## Films that contain tellurium: band gap and ionisation energy

Calculations with rSCAN in VASP gave the band gap and ionisation energy of 11 films that contain tellurium. The table shows the results. All structures were first relaxed with r2SCAN. The calculations here used those structures.

```
crystal           crystal structure    film  band gap (eV)  ionisation energy (eV)
ZnHg2Te3(010)                  Imm2  13.8 Å           0.89                    5.23
Sc2GeTe4(100)                 I-4m2   5.8 Å           0.94                    5.14
SnPb4Te5(11-20)                R-3m   9.1 Å           1.00                    4.86
Pb4Te3S(100)                   C2/m  21.8 Å           1.04                    5.31
Sc2Ge2Te4Se(010)                 Cm  11.5 Å           1.32                    5.16
HgCdTe2(11-20)                 P3m1   9.2 Å           1.44                    5.50
SnPb4TeS4(11-20)                R3m   4.2 Å           1.55                    4.73
Mg5Te3Se2(100)                 C2/m  13.7 Å           1.69                    5.47
BeCd4Te3Se2(010)                 Cm   8.7 Å           1.97                    5.83
Zn3TeSeS(100)                  Imm2   8.1 Å           1.98                    5.60
YTeCl(11-20)                 P6_3mc   8.5 Å           2.13                    5.60
```

There is a trend between the band gap and the ionisation energy. Crystals with a larger band gap mostly show a higher ionisation energy. SnPb4TeS4(11-20) and ZnHg2Te3(010) break the pattern. The band gap is 1.55 eV for SnPb4TeS4(11-20) and 0.89 eV for ZnHg2Te3(010). The ionisation energy is 4.73 eV for SnPb4TeS4(11-20) and 5.23 eV for ZnHg2Te3(010), so that of SnPb4TeS4(11-20) is lower. BeCd4Te3Se2(010) has the highest ionisation energy in the table, 5.83 eV. SnPb4TeS4(11-20) has the lowest, 4.73 eV. We can split the table in two. The 3 crystals that contain lead average 4.97 eV in ionisation energy. The others average 5.44 eV.